The following table reports calculated lattice parameter b, lattice parameter c, mean nearest-neighbour distance and density for 6 crystals of space group Pnnm that contain antimony. The calculations were made with PET-OMat-S, and UPET was used throughout.

| crystal | b (Å) | c (Å) | mean nearest-neighbour distance (Å) | density (g/cm³) |
|---|---|---|---|---|
| RuSb2 | 6.707 | 3.24 | 2.6533 | 8.743 |
| CoSb2 | 6.415 | 3.38 | 2.5538 | 8.181 |
| NiSb2 | 6.396 | 3.84 | 2.5596 | 7.787 |
| WSb2 | 7.042 | 3.10 | 2.7579 | 10.030 |
| FeSb2 | 6.459 | 3.28 | 2.5669 | 8.107 |
| OsSb2 | 6.731 | 3.28 | 2.6528 | 10.854 |

The lattice parameter b generally increases with the density. Where the density is higher, the lattice parameter b is for the most part larger too. Compare CoSb2 and FeSb2: the density is higher for CoSb2 (8.181 g/cm³ against 8.107 g/cm³), whereas the lattice parameter b of CoSb2 is smaller (6.415 Å against 6.459 Å). This does not follow the tendency. At the upper end of the range in density stands OsSb2, with 10.854 g/cm³. At the lower end stands NiSb2, with 7.787 g/cm³.